Below are gap between filled and empty levels, distance to the site's neighbours and change in volume per atom of 11 magnesium-doped crystals that contain sulfur. None of the values is measured. They were computed in the unnamed code with PBEsol.

```
crystal      crystal structure                      defect  gap between filled and empty levels (eV)  mean distance to neighbours (Å)  change in volume (%)
ZnS                zinc blende  Mg-doped, cell of 32 atoms                                      2.14                            2.418                  1.03
Zn2SeS                    P3m1  Mg-doped, cell of 32 atoms                                      1.49                            2.465                  1.04
CdS                   wurtzite  Mg-doped, cell of 36 atoms                                      1.20                            2.456                 −0.50
Zn3Cd2Se4S                 R3m  Mg-doped, cell of 40 atoms                                      0.81                            2.479                 −0.41
Zn2Cd2SeS3                 R3m  Mg-doped, cell of 48 atoms                                      0.52                            2.426                 −0.41
Fe2TeSO8F2                  C2  Mg-doped, cell of 28 atoms                                      0.52                            2.042                  0.06
Cd5HgSe5S                   R3  Mg-doped, cell of 24 atoms                                      0.45                            2.557                 −0.62
Zn5Cd5Te8S2                 Cm  Mg-doped, cell of 40 atoms                                      0.32                            2.762                  0.92
PbS                  rock salt  Mg-doped, cell of 32 atoms                                      0.17                            2.748                 −1.78
CdAg2SnSeS3                 Cm  Mg-doped, cell of 32 atoms                                      0.00                            2.497                  0.75
Cu2BiSbS4               Pmn2_1  Mg-doped, cell of 32 atoms                                      0.00                            2.495                 −0.64
```

Mean gap between filled and empty levels: 1.06 eV for the 5 crystals that contain zinc, 0.39 eV for all others. The gap between filled and empty levels and the distance to the site's neighbours tend to move in opposite directions. Crystals with a larger gap between filled and empty levels mostly have a smaller distance to the site's neighbours. Not every pair fits. For Mg-doped Zn2SeS, the gap between filled and empty levels is 1.49 eV, larger than the 0.52 eV of Mg-doped Fe2TeSO8F2. Its distance to the site's neighbours of 2.465 Å is larger than the 2.042 Å of Mg-doped Fe2TeSO8F2. Another departure involves Mg-doped Zn5Cd5Te8S2 and Mg-doped CdAg2SnSeS3. With 0.32 eV, Mg-doped Zn5Cd5Te8S2 exceeds the 0.00 eV of Mg-doped CdAg2SnSeS3 in gap between filled and empty levels. The distance to the site's neighbours of Mg-doped Zn5Cd5Te8S2 still does not follow. At 2.762 Å, it is larger than the 2.497 Å of Mg-doped CdAg2SnSeS3.